We calculated the density of states near the Fermi level and basal-plane product of resistivity and mean free path for 11 crystals of space group I4mm with PBEsol in GPAW, and the results are listed below.

| crystal | DOS within 0.2 eV of the Fermi level (states/eV per atom) | basal-plane product of resistivity and mean free path (×10⁻¹⁶ Ω m²) |
|---|---|---|
| AlWMo | 0.77 | 11.7 |
| BaAl3Cu | 0.47 | 11.3 |
| NaRhGe3 | 0.44 | 9.8 |
| TaWMo | 0.38 | 8.9 |
| SrPdGe3 | 0.36 | 13.7 |
| CdRhGe3 | 0.36 | 10.7 |
| SrRhGe3 | 0.35 | 21.3 |
| BaIn2AuGe | 0.34 | 16.9 |
| LaRhGe3 | 0.33 | 20.2 |
| BaAl2AuGe | 0.30 | 18.1 |
| BaCuSn3 | 0.27 | 16.4 |

- Of all the crystals in the table, SrRhGe3 has the largest basal-plane product of resistivity and mean free path, 21.3 ×10⁻¹⁶ Ω m², and TaWMo has the smallest, 8.9 ×10⁻¹⁶ Ω m².
- There is a tendency here: a higher density of states near the Fermi level usually goes along with a smaller basal-plane product of resistivity and mean free path.
- The trend is not followed by SrRhGe3 and BaCuSn3. The density of states near the Fermi level of SrRhGe3 is higher (0.35 states/eV per atom, against 0.27 states/eV per atom for BaCuSn3), while the basal-plane product of resistivity and mean free path of SrRhGe3, at 21.3 ×10⁻¹⁶ Ω m², is larger than the 16.4 ×10⁻¹⁶ Ω m² of BaCuSn3.